Below are 10 films with (100) faces that contain oxygen with their surface energy, net spin moment per atom and mean nearest-neighbour distance. The values come from calculations with r2SCAN, run in the unnamed code.

| crystal | crystal structure | film | surface energy (J/m²) | net moment per atom (μB) | mean nearest-neighbour distance (Å) |
|---|---|---|---|---|---|
| TiNbO4(100) | I-4m2 | 5.9 Å | 0.9 | 0.06 | 1.90 |
| NiAsO4(100) | I4_1md | 9.3 Å | 0.7 | 0.17 | 1.81 |
| CaVO3(100) | Pnma | 8.0 Å | 1.0 | 0.20 | 1.93 |
| BaY2NiO5(100) | Immm | 3.7 Å | 1.1 | 0.22 | 2.17 |
| Mg4NiO5(100) | C2/m | 8.6 Å | 3.4 | 0.23 | 1.97 |
| Sr2CoCu2S2O2(100) | I4/mmm | 5.7 Å | 0.8 | 0.32 | 2.22 |
| VO2(100) | Pnma | 18.5 Å | 0.5 | 0.33 | 1.83 |
| CaRuO3(100) | Pnma | 11.1 Å | 1.4 | 0.40 | 2.02 |
| Sr2Fe2Se2OF2(100) | I4/mmm | 6.0 Å | 0.9 | 0.89 | 2.32 |
| SmClO(100) | P4/nmm | 3.9 Å | 0.3 | 1.67 | 2.42 |

The largest value of the net spin moment per atom is 1.67 μB, for SmClO(100). The smallest is 0.06 μB, for TiNbO4(100). Crystals with a larger net spin moment per atom mostly have a larger mean nearest-neighbour distance.

VO2(100) is an exception. Its net spin moment per atom is larger than that of BaY2NiO5(100) (0.33 μB against 0.22 μB). But its mean nearest-neighbour distance is smaller: 1.83 Å against 2.17 Å. The trend likewise fails for CaRuO3(100) and Sr2CoCu2S2O2(100). With 0.40 μB, CaRuO3(100) has a larger net spin moment per atom than Sr2CoCu2S2O2(100) at 0.32 μB. But CaRuO3(100) has a smaller mean nearest-neighbour distance: 2.02 Å against 2.22 Å.